The table below lists the density and volume per atom of 10 crystals that contain molybdenum, which we calculate with PBEsol in VASP 6.6.1. We take the mean atomic mass from the formula, not from the calculations.

| crystal | structure | mean atomic mass (u) | density (g/cm³) | volume per atom (Å³) |
|---|---|---|---|---|
| MoSe | rock salt | 87.5 | 8.5 | 17.11 |
| Mo2H | C2/m | 64.3 | 9.7 | 11.03 |
| Mo3N4 | Pm-3m | 49.1 | 7.9 | 10.32 |
| Mo2C | Pbcn | 68.0 | 9.2 | 12.21 |
| MoSi2 | Fddd | 50.7 | 6.4 | 13.25 |
| PdMo | WC type | 101.2 | 11.4 | 14.74 |
| MoSi2 | C2/m | 50.7 | 5.6 | 15.03 |
| MoN2 | P4/mbm | 41.3 | 8.2 | 8.36 |
| MoSi2 | R-3m | 50.7 | 5.5 | 15.27 |
| MoSb | NiAs type | 108.9 | 8.7 | 20.87 |

The table shows a tendency for volume per atom and mean atomic mass to rise together. Compare MoSi2 (C2/m) with Mo2C: MoSi2 (C2/m) has the larger volume per atom, 15.03 Å³ against 12.21 Å³, while its mean atomic mass of 50.7 u is lower than the 68.0 u of Mo2C. MoSi2 (Fddd) and Mo2H likewise go against it. With 13.25 Å³, MoSi2 (Fddd) has a larger volume per atom than Mo2H with 11.03 Å³, yet the mean atomic mass of MoSi2 (Fddd) (50.7 u) is lower than that of Mo2H (64.3 u). PdMo and MoSi2 (C2/m) show that a similar volume per atom (14.74 Å³ and 15.03 Å³) can go with clearly different mean atomic masses (101.2 u and 50.7 u).